## Calculated band gap, ionisation energy and electron affinity of films that contain chlorine

Each of the 7 films that contain chlorine below appears with its band gap, ionisation energy and electron affinity. The values come from calculations with RPBE in VASP 6.6.1. Before these calculations, the crystal structures had been relaxed with PBE.

```
crystal,crystal structure,film,band gap (eV),ionisation energy (eV),electron affinity (eV)
AgCl(001),rock salt,11.2 Å,1.280,5.49,4.21
KSeClO3(001),–,"7 Å, Se at the surface",1.135,5.65,4.52
KClO4(001),–,"7 Å, O at the surface",5.484,7.35,1.86
KCl(110),–,"11 Å, K at the surface",4.285,5.69,1.40
K3Ag2Cl5(110),–,"11 Å, Ag at the surface",2.435,6.91,4.48
KSClO3(001),–,"7 Å, S at the surface",2.193,6.00,3.81
Tl2SnCl6(111),Fm-3m,11.9 Å,2.740,7.29,4.55
```

At the top of the range in band gap stands KClO4(001) with 5.484 eV. At the bottom stands KSeClO3(001) with 1.135 eV. On the whole, the ionisation energy grows with the band gap: where the band gap is larger, the ionisation energy is mostly higher too. KCl(110) and K3Ag2Cl5(110) run against this trend: KCl(110) has the larger band gap (4.285 eV against 2.435 eV), yet its ionisation energy is lower, 5.69 eV against 6.91 eV.